**Formation energy, band gap on the k-point mesh and net spin moment per atom of crystals that contain nickel**

Below are formation energy, band gap on the k-point mesh and net spin moment per atom of 16 crystals that contain nickel. None of the values is measured. They were computed in VASP with PBE+U. A gap below 0.1 eV counts as zero.

\begin{tabular}{lrrr}
\hline
crystal & formation energy (eV/atom) & gap on the k-point mesh (eV) & net moment per atom (μB) \\
\hline
Gd6Cd4Ni13 (Im-3m) & -0.29 & 0.0 & 1.86 \\
EuNiPt2Ge2 (P6\_3/mmc) & -0.63 & 0.0 & 1.19 \\
Cs2Ni2O3 (P2\_1/c) & -1.05 & 1.9 & 0.00 \\
Mn3NiAg4O8 (C2/m) & -1.21 & 0.0 & 0.81 \\
Rb4Ni2O5 (P2\_1/c) & -1.25 & 1.7 & 0.00 \\
Rb6FeNiO5 (Cm) & -1.34 & 1.6 & 0.15 \\
Ni2WO6 (P4\_2/mnm) & -1.47 & 0.0 & 0.22 \\
Na6CrNi5O12 (P-1) & -1.50 & 0.2 & 0.33 \\
Na2Ni5Ge4O14 (P-1) & -1.72 & 2.4 & 0.08 \\
VNiBi2O6 (R3) & -1.81 & 1.2 & 0.30 \\
Ca4Fe7Ni2O17 (P1) & -2.08 & 0.0 & 0.27 \\
Mg2NiAs2O8 (P2\_1/c) & -2.15 & 3.3 & 0.00 \\
TiVNi2O6 (R3) & -2.28 & 1.4 & 0.50 \\
RbK2NiF6 (I4/m) & -2.63 & 2.4 & 0.30 \\
Sr4NiMoO8 (Cmmm) & -2.67 & 1.7 & 0.14 \\
Ba5V4NiO15 (Cmmm) & -2.72 & 0.0 & 0.16 \\
\hline
\end{tabular}

Of the crystals listed, 13 contain oxygen. On average, their net spin moment per atom is 0.23 μB. For the others it is 1.12 μB. The trend is negative. A larger band gap on the k-point mesh usually comes with a smaller net spin moment per atom. Compare TiVNi2O6 with Ba5V4NiO15. The band gap on the k-point mesh of TiVNi2O6 is larger, at 1.4 eV against 0.0 eV. The net spin moment per atom of TiVNi2O6 is larger, at 0.50 μB against 0.16 μB. This breaks the trend.